**Computed net spin moments per atom of crystals of space group P6/mmm**

The table lists 9 crystals of space group P6/mmm with their net spin moments per atom. We calculated these values with r2SCAN, using the unnamed code. The calculations do not produce the mean atomic mass. We obtain it from the formula of each crystal.

```
crystal,net moment per atom (μB),mean atomic mass (u)
Ir6MoSi6,0.2,109
VCo6Ge6,0.6,65
MgGa6Co6,0.7,61
TbYZn4,1.1,85
Mn3Ge2Sn,1.1,71
MnSn,1.2,87
GdCu5,1.3,79
HoB2,1.3,62
FePb,1.3,132
```

The mean atomic mass barely separates MgGa6Co6 (61 u) from HoB2 (62 u). The net spin moment per atom does, with 0.7 μB against 1.3 μB. In this set, the net spin moment per atom does not follow the mean atomic mass in any clear way.